### Band gaps for crystals that contain yttrium

The table below gives the band gaps of 10 crystals that contain yttrium, which I calculated with HSE06@PBE in GPAW. The crystal structures were relaxed beforehand with PBEsol. The mean atomic mass needs no calculation. I derived it from the formula of each crystal.

```
crystal,band gap (eV),mean atomic mass (u)
Sr2YInSe5 (Cmc2_1),2.170,86.0
YBi2ClO4 (P4/mmm),2.370,75.8
Y2InN3 (C2/c),2.432,55.8
Y3AlN4 (P3m1),2.646,43.7
KYS2 (R-3m),3.358,48.0
Y3Ge6N11 (P4bm),4.103,42.8
Y2NbSbO8 (C2),4.433,43.4
YBO3 (cubic perovskite),4.812,29.5
La3Y3TaNbO14 (P1),5.125,53.7
YNbO4 (P4/nbm),5.637,41.0
```

I see a general tendency for the mean atomic mass to decrease as the band gap increases. La3Y3TaNbO14 and Y3Ge6N11 go against this: La3Y3TaNbO14 has the larger band gap of the two (5.125 eV against 4.103 eV), yet its mean atomic mass is higher (53.7 u against 42.8 u).